I used UPET with PET-OMAD-S to calculate the formation energy, density and mean nearest-neighbour distance for 7 crystals that contain nitrogen. The table gives the values I obtained. I did not calculate the mean atomic mass, since it can be worked out from the chemical formula alone.

| crystal | formation energy (eV/atom) | density (g/cm³) | mean nearest-neighbour distance (Å) | mean atomic mass (u) |
|---|---|---|---|---|
| B6Sb2PN3 (P31m) | 0.351 | 4.98 | 1.748 | 32 |
| AlGa2InAs2N2 (Cm) | -0.248 | 5.47 | 2.109 | 57 |
| TiRuMo2CN (Pmm2) | -0.387 | 8.68 | 2.054 | 61 |
| Ba2CaBiN (P4/mmm) | -0.858 | 5.97 | 2.819 | 108 |
| Y2AlGa2N5 (I-4m2) | -1.007 | 5.08 | 2.023 | 41 |
| Ta4NbVN6 (P-6) | -1.265 | 12.07 | 2.063 | 79 |
| CaHfPN (R3m) | -1.389 | 6.80 | 2.419 | 66 |

In general I found that a higher mean atomic mass goes together with a higher density, but not in every case. For Ba2CaBiN and TiRuMo2CN, the relation is reversed. The mean atomic mass of Ba2CaBiN is higher (108 u against 61 u), but its density is lower (5.97 g/cm³ against 8.68 g/cm³). At first it seemed odd to me that Ba2CaBiN is less dense than TiRuMo2CN while having heavier atoms. The explanation is that the volume per atom is 29.9 Å³ in Ba2CaBiN against 11.7 Å³ in TiRuMo2CN, and density is mean atomic mass divided by volume per atom.